Maximum atomic spin moment and gap between filled and empty levels of point defects in crystals that contain silicon

This table holds calculated maximum atomic spin moment and gap between filled and empty levels for 13 point defects in crystals that contain silicon. The method was HSE06, run in VASP. The calculations used structures already relaxed with a different method, r2SCAN.

```
crystal     crystal structure                                      defect  max. spin moment of an atom (μB)  gap between filled and empty levels (eV)
LaScSi2O7                  C2                                     14.3% N                               0.6                                     2.755
Si3Ge2SnN8                 Pm                  In-doped, cell of 28 atoms                               0.5                                     0.526
Al2SiO5                   P-1  Si vacancy (site 1 of 2), cell of 31 atoms                               0.7                                     2.736
BaSi6N8O                 Imm2                   V-doped, cell of 32 atoms                               1.0                                     2.833
Si                    diamond                  Cl-doped, cell of 32 atoms                               0.1                                     0.000
Si2GeN4                   R3m                   C-doped, cell of 28 atoms                               0.3                                     0.000
Si3N4                   I-43d                Si vacancy, cell of 27 atoms                               0.5                                     1.486
CaSiO3       cubic perovskite                  Bi-doped, cell of 40 atoms                               0.4                                     0.756
Si2N2O                 Cmc2_1                   V-doped, cell of 40 atoms                               1.0                                     3.003
Si3SnO8                  Cmmm  Si vacancy (site 1 of 2), cell of 23 atoms                               0.7                                     0.791
SiC                  wurtzite                   H-doped, cell of 48 atoms                               0.4                                     1.492
MgSiO3                   Cmcm                   B-doped, cell of 60 atoms                               0.6                                     1.612
Hf2Si3C5                  R3m                  Ta-doped, cell of 30 atoms                               0.2                                     0.000
```

The mean maximum atomic spin moment is 0.7 μB for the 7 crystals that contain oxygen, and 0.3 μB for the rest. On the whole, a crystal with a larger gap between filled and empty levels also has a larger maximum atomic spin moment. This is a tendency, not a law. LaScSi2O7 with 14.3% N and the Si vacancy in Si3SnO8 break the pattern. With 2.755 eV against 0.791 eV, LaScSi2O7 with 14.3% N has the larger gap between filled and empty levels. Its maximum atomic spin moment of 0.6 μB is smaller than the 0.7 μB of the Si vacancy in Si3SnO8.